# Minimum direct gaps of crystals of two elements

We calculated the minimum direct gaps of 10 crystals of two elements with r2SCAN, using VASP, and list them in the table. The crystal structures had been relaxed beforehand with a different method, PBEsol. The mean atomic mass needs no calculation of the crystal, since it follows from the formula alone.

```
crystal  structure  mean atomic mass (u)  minimum direct gap (eV)
BN        wurtzite                  12.4                    8.976
SiO2         I-42d                  20.0                    6.427
Al2O3         R-3c                  20.4                    7.039
Na2O         Pn-3m                  20.7                    1.028
Si5Ge         P3m1                  35.5                    1.779
FeS2          Pa-3                  40.0                    0.705
Si2Ge        I-4m2                  42.9                    0.794
Zr3N4        Fd-3m                  47.1                    1.122
In2O3         Ia-3                  55.5                    1.638
SiGe9        I-4m2                  68.2                    0.623
```

At 8.976 eV, the minimum direct gap of BN is the largest in the table. At the other end stands SiGe9, whose minimum direct gap of 0.623 eV is the smallest. On the whole, the minimum direct gap is smaller where the mean atomic mass is higher, although the rule is not strict. One exception is In2O3, which has a higher mean atomic mass than FeS2 (55.5 u against 40.0 u) but a larger minimum direct gap (1.638 eV against 0.705 eV). A mean minimum direct gap of 1.065 eV belongs to the 3 crystals that contain germanium, and one of 3.848 eV to all the others.